## Table: work function and density of states near the Fermi level of sheets that contain sulfur

The following table covers 8 sheets that contain sulfur. It shows their calculated work function and density of states near the Fermi level, obtained with vdW-DF-C09 in SIESTA. The atomic positions and cell shapes had already been relaxed with PBE+D3(BJ). The present calculations start from those structures.

<table>
<tr><th>crystal</th><th>form</th><th>work function (eV)</th><th>DOS within 0.2 eV of the Fermi level (states/eV per atom)</th></tr>
<tr><td>Ta2PdSe4S2</td><td>single layer</td><td>5.439</td><td>0.155</td></tr>
<tr><td>Nb2CS2</td><td>2 layers</td><td>5.556</td><td>0.305</td></tr>
<tr><td>ZrVSe2S2</td><td>2 layers</td><td>5.643</td><td>0.518</td></tr>
<tr><td>ScNbSe2S2</td><td>single layer</td><td>5.823</td><td>0.171</td></tr>
<tr><td>NbWSeS3</td><td>2 layers</td><td>5.958</td><td>0.559</td></tr>
<tr><td>NbWMoS6</td><td>2 layers</td><td>6.028</td><td>0.375</td></tr>
<tr><td>NbMoS4</td><td>single layer</td><td>6.152</td><td>0.504</td></tr>
<tr><td>NbS2</td><td>2 layers</td><td>6.183</td><td>0.857</td></tr>
</table>

The work function is largest for NbS2 (6.183 eV) and smallest for Ta2PdSe4S2 (5.439 eV). The work function and the density of states near the Fermi level tend to move together. A crystal with a larger work function usually has a higher density of states near the Fermi level as well. NbWMoS6 and ZrVSe2S2 go against this tendency. NbWMoS6 has the larger work function of the two (6.028 eV and 5.643 eV), but its density of states near the Fermi level of 0.375 states/eV per atom is lower than that of ZrVSe2S2, which is 0.518 states/eV per atom. Likewise, compare NbMoS4 with NbWSeS3. The work function is larger for NbMoS4, at 6.152 eV rather than 5.958 eV. The density of states near the Fermi level does not follow this order. It is lower for NbMoS4, 0.504 states/eV per atom against 0.559 states/eV per atom. Averaged over the 4 crystals that contain selenium, the work function is 5.716 eV. Averaged over all other crystals, it is 5.980 eV.